Formation energy, mean nearest-neighbour distance, band gap and density for a set of crystals of space group C2

Here we list formation energy, mean nearest-neighbour distance, band gap and density for 8 crystals of space group C2. The calculations used AM05 and were run in SIESTA.

| crystal | formation energy (eV/atom) | mean nearest-neighbour distance (Å) | band gap (eV) | density (g/cm³) |
|---|---|---|---|---|
| TaNb3N4 | −1.4385 | 2.20 | 0.4 | 10.034 |
| Nb3WSi2 | −0.5427 | 2.57 | 0.0 | 9.241 |
| Si2TeS3 | −0.4553 | 2.23 | 2.0 | 2.997 |
| VCrP8 | −0.3943 | 2.23 | 0.0 | 3.899 |
| NbCrP8 | −0.3674 | 2.24 | 0.0 | 4.122 |
| TaCrP8 | −0.3500 | 2.24 | 0.0 | 5.060 |
| GaIn10Pb | 0.0197 | 3.24 | 0.0 | 7.584 |
| CoNiCu | 0.1013 | 2.44 | 0.0 | 9.479 |

The largest mean nearest-neighbour distance belongs to GaIn10Pb (3.24 Å). The smallest mean nearest-neighbour distance belongs to TaNb3N4 (2.20 Å). Crystals with a larger band gap mostly have a smaller mean nearest-neighbour distance. There are exceptions. One exception is Si2TeS3. It has a larger band gap than TaNb3N4 (2.0 eV against 0.4 eV), but its mean nearest-neighbour distance is larger (2.23 Å against 2.20 Å).